**Distance to the site's neighbours and change in volume per atom of point defects in crystals that contain boron**

We collect here the distance to the site's neighbours and change in volume per atom of 6 point defects in crystals that contain boron. PBE calculations in VASP provide every value.

| crystal | crystal structure | defect | mean distance to neighbours (Å) | change in volume (%) |
|---|---|---|---|---|
| ScBO3 | R-3c | Be-doped, cell of 30 atoms | 1.541 | 1.00 |
| ScCo3B2 | P6/mmm | 16.7% C | 1.963 | -0.87 |
| NiB | Cmcm | 12.5% Cu | 2.218 | 1.46 |
| InB2P3 | R3 | 12.5% Sn | 2.589 | 7.82 |
| RbNa2BO3 | Pmmn | 8.33% H | 1.259 | 6.98 |
| B2Te5 | I4/m | 12.5% Zn | 2.628 | 0.63 |

The change in volume per atom varies from crystal to crystal without any evident link to the distance to the site's neighbours.